Below you find the maximum gap near the Fermi level, distance to the site's neighbours and change in volume per atom of 18 point defects in crystals that contain gallium. None of these values were measured. They were calculated with PBEsol in VASP.

```
crystal      crystal structure                                                               defect  max. gap near the Fermi level (eV)  mean distance to neighbours (Å)  change in volume (%)
ZnGaInTe4                  I-4                                           Li-doped, cell of 35 atoms                               0.953                           2.7323                −0.485
Al4Ga3As2P5                R3m                                                               25% Pb                               0.271                           2.7067                 6.155
GaIn3P4                   Pmm2  Pb-doped, +1.5% biaxial strain in the (001) plane, cell of 32 atoms                               0.315                           2.6953                 0.901
La2AlGaO6                 I4/m                                            Y-doped, cell of 40 atoms                               3.472                           2.6692                −0.807
GaAgTe2                  I-42d                                           Al-doped, cell of 32 atoms                               0.354                           2.6344                 0.044
Al5GaSb2As4                 Cm                                           Zn-doped, cell of 24 atoms                               0.607                           2.4650                −0.626
Ga2AsP                    P3m1                                                              11.1% S                               0.539                           2.4583                 0.651
Ga2TeSO                   Imm2                                           As-doped, cell of 30 atoms                               0.928                           2.4371                −1.018
Al5GaP6                     Pm                                            S-doped, cell of 24 atoms                               1.275                           2.4257                −0.696
AlGa5As4P2                  Pm                                                             12.5% Ge                               0.615                           2.4184                 0.056
AlGa2P3                   P3m1                                                               25% Si                               0.446                           2.2853                −1.385
GaInO3                     R3c                                                             12.5% Mo                               1.865                           2.0995                −0.033
Ga3AlN4                  P-43m                                           Mg-doped, cell of 32 atoms                               2.212                           2.0402                 1.314
AlGaO3                     R3c                                                             12.5% Ge                               3.234                           2.0233                 2.188
Ga5InN6                     R3                                                               20% Zn                               1.167                           1.9948                 0.494
Al2GaN3                 Cmc2_1                                            C-doped, cell of 36 atoms                               2.759                           1.9616                 0.928
ScGa2InO6                P-3m1                                           Al-doped, cell of 30 atoms                               2.218                           1.8683                −0.960
ScAl2GaO6                   R3                                           Si-doped, cell of 40 atoms                               4.397                           1.8356                 0.281
```

Sorting the crystals by distance to the site's neighbours does not sort them by change in volume per atom. No clear link between the two appears here. Compare Li-doped ZnGaInTe4 and Al4Ga3As2P5 with 25% Pb. Their distance to the site's neighbours is almost the same, 2.7323 Å and 2.7067 Å. Their change in volume per atom is clearly different, −0.485 % and 6.155 %.